SevenNet 0.13.0 calculations with SevenNet-0+D3(BJ) gave the formation energy, volume per atom and density of the 10 crystals that contain nitrogen in the table. The mean atomic mass is not a calculated result but follows from the formula.

\begin{tabular}{lrrrr}
\hline
crystal & formation energy (eV/atom) & volume per atom (Å³) & mean atomic mass (u) & density (g/cm³) \\
\hline
TaNO (P2\_1/c) & -2.033 & 10.7 & 70 & 10.9 \\
Al2GaN3 (Pm) & -1.233 & 10.8 & 28 & 4.3 \\
Y2InN3 (Immm) & -1.228 & 14.0 & 56 & 6.6 \\
ScAl5N6 (C2/m) & -1.489 & 8.7 & 22 & 4.2 \\
AlB5N6 (Amm2) & -1.104 & 9.5 & 14 & 2.4 \\
ZnSnN2 (R3m) & -0.011 & 13.7 & 53 & 6.4 \\
Y3AlGaIn3N8 (Cm) & -0.795 & 12.5 & 51 & 6.8 \\
ZnSnN2 (P2\_1/c) & -0.025 & 14.3 & 53 & 6.2 \\
Ge3N4 (P6\_3/m) & -0.212 & 12.5 & 39 & 5.2 \\
ScAlGaN3 (Cc) & -1.304 & 11.9 & 31 & 4.3 \\
\hline
\end{tabular}

- ZnSnN2 (P2_1/c) has the largest volume per atom in the table (14.3 Å³), and ScAl5N6 has the smallest volume per atom (8.7 Å³).
- On the whole, the volume per atom is larger for crystals whose formation energy is higher.
- An exception: AlB5N6 has a higher formation energy than ScAlGaN3 (-1.104 eV/atom against -1.304 eV/atom), yet its volume per atom is smaller (9.5 Å³ against 11.9 Å³).
- Al2GaN3 and Y2InN3 have nearly the same formation energy (-1.233 eV/atom and -1.228 eV/atom) but clearly different volumes per atom (10.8 Å³ and 14.0 Å³).